**Volume per atom, formation energy and density of crystals that contain carbon**

The 8 crystals that contain carbon in the table come with their volume per atom, formation energy and density. These are PBE results from CP2K.

```
crystal   structure  volume per atom (Å³)  formation energy (eV/atom)  density (g/cm³)
LuZnTlC2      P-4m2                  19.0                      0.7901             8.20
Si3Ge2C        P3m1                  18.0                      0.3705             3.72
Si3GeC           Cm                  16.6                      0.2416             3.38
TiTaC2          R3m                  13.6                     -0.2448             7.71
NbSi4C5        P3m1                  11.3                     -0.0842             3.90
Cr2GaC     P6_3/mmc                  11.2                     -0.1198             6.88
YTiC4          Pmmm                   9.6                      0.1149             5.32
MoC2         P6_222                   8.8                      1.2089             7.58
```

Sorting by volume per atom does not bring any clear order into the formation energy.